## Crystals of space group Pnma that contain selenium: volume per atom and minimum direct gap

This data set contains 6 crystals of space group Pnma that contain selenium. For each, VASP 6.6.1 with rev-vdW-DF2 provides the calculated volume per atom and minimum direct gap.

\begin{tabular}{lrr}
\hline
crystal & volume per atom (Å³) & minimum direct gap (eV) \\
\hline
Y2Se3 & 24.22 & 0.345 \\
As2Se3 & 24.31 & 0.570 \\
MoSe3 & 25.83 & 0.209 \\
HgSe & 27.17 & 1.047 \\
Sb2Se3 & 27.36 & 0.788 \\
SbSeI & 31.64 & 1.307 \\
\hline
\end{tabular}

The minimum direct gap ranges from 0.209 eV for MoSe3 to 1.307 eV for SbSeI. The volume per atom and the minimum direct gap tend to rise together: a larger volume per atom usually comes with a larger minimum direct gap. MoSe3 breaks the pattern relative to Y2Se3. Its volume per atom is larger (25.83 Å³ against 24.22 Å³), while its minimum direct gap is smaller (0.209 eV against 0.345 eV).